The table below lists the density of states near the Fermi level, maximum atomic spin moment and degree of spin polarisation near the Fermi level of 11 crystals that contain platinum, all calculated with r2SCAN in VASP 6.6.1. The geometries used here were relaxed with PBEsol first.

```json
[
  {"crystal": "Ni6PdPt", "structure": "P4/mmm", "DOS within 0.2 eV of the Fermi level (states/eV per atom)": 1.24, "max. spin moment of an atom (μB)": 0.9, "degree of spin polarisation (%)": 76.40},
  {"crystal": "Al4CoNiPt2", "structure": "I4mm", "DOS within 0.2 eV of the Fermi level (states/eV per atom)": 0.35, "max. spin moment of an atom (μB)": 1.1, "degree of spin polarisation (%)": 5.79},
  {"crystal": "Co2NiPt", "structure": "P3m1", "DOS within 0.2 eV of the Fermi level (states/eV per atom)": 0.73, "max. spin moment of an atom (μB)": 2.0, "degree of spin polarisation (%)": 58.26},
  {"crystal": "Co2PtRh", "structure": "R-3m", "DOS within 0.2 eV of the Fermi level (states/eV per atom)": 1.03, "max. spin moment of an atom (μB)": 2.1, "degree of spin polarisation (%)": 67.97},
  {"crystal": "CoNiPtRu", "structure": "Pmmm", "DOS within 0.2 eV of the Fermi level (states/eV per atom)": 0.57, "max. spin moment of an atom (μB)": 2.1, "degree of spin polarisation (%)": 17.74},
  {"crystal": "FePt", "structure": "I4_1/amd", "DOS within 0.2 eV of the Fermi level (states/eV per atom)": 0.67, "max. spin moment of an atom (μB)": 3.2, "degree of spin polarisation (%)": 59.83},
  {"crystal": "Fe3Pd3Pt2", "structure": "P-4m2", "DOS within 0.2 eV of the Fermi level (states/eV per atom)": 0.67, "max. spin moment of an atom (μB)": 3.3, "degree of spin polarisation (%)": 55.08},
  {"crystal": "FeNiPdPt", "structure": "Pmmm", "DOS within 0.2 eV of the Fermi level (states/eV per atom)": 0.60, "max. spin moment of an atom (μB)": 3.4, "degree of spin polarisation (%)": 58.69},
  {"crystal": "MnFePdPt", "structure": "Cmmm", "DOS within 0.2 eV of the Fermi level (states/eV per atom)": 0.69, "max. spin moment of an atom (μB)": 3.9, "degree of spin polarisation (%)": 60.78},
  {"crystal": "MnCoPdPt", "structure": "P4mm", "DOS within 0.2 eV of the Fermi level (states/eV per atom)": 0.65, "max. spin moment of an atom (μB)": 4.0, "degree of spin polarisation (%)": 56.02},
  {"crystal": "MnAlPt2", "structure": "Heusler", "DOS within 0.2 eV of the Fermi level (states/eV per atom)": 0.41, "max. spin moment of an atom (μB)": 4.0, "degree of spin polarisation (%)": 16.37}
]
```

The density of states near the Fermi level runs from 0.35 states/eV per atom for Al4CoNiPt2 up to 1.24 states/eV per atom for Ni6PdPt. There is a rough trend. A higher density of states near the Fermi level usually comes with a higher degree of spin polarisation near the Fermi level. Compare Fe3Pd3Pt2 and FeNiPdPt: Fe3Pd3Pt2 has a density of states near the Fermi level of 0.67 states/eV per atom and FeNiPdPt one of 0.60 states/eV per atom, so Fe3Pd3Pt2 has the higher density of states near the Fermi level. Its degree of spin polarisation near the Fermi level is lower, though: 55.08 % for Fe3Pd3Pt2, 58.69 % for FeNiPdPt.